Crystals that contain phosphorus and their band gaps

Table entries give the band gaps for 6 crystals that contain phosphorus. These values come from PBEsol+SOC calculations carried out in FLEUR. The structures were not relaxed at the level used here. They were relaxed beforehand with PBEsol. Mean atomic masses are taken from the formula of each crystal.

\begin{tabular}{lrrr}
\hline
crystal & structure & mean atomic mass (u) & band gap (eV) \\
\hline
TaNbP2 & P-6m2 & 84.0 & 0.00 \\
SnP & rock salt & 74.8 & 0.00 \\
NbP & WC type & 61.9 & 0.00 \\
BaZn2P2 & P-3m1 & 66.0 & 0.48 \\
SrZn2P2 & P-3m1 & 56.1 & 0.70 \\
CaZn2P2 & P-3m1 & 46.6 & 0.71 \\
\hline
\end{tabular}

Crystals with a higher mean atomic mass tend to have a smaller band gap. The tendency does not hold for BaZn2P2 and NbP. Of the two, BaZn2P2 has the higher mean atomic mass, at 66.0 u compared with 61.9 u. Its band gap, however, is larger: 0.48 eV compared with 0.00 eV. Down the group, the band gap falls at each step: CaZn2P2 0.71 eV, SrZn2P2 0.70 eV, BaZn2P2 0.48 eV.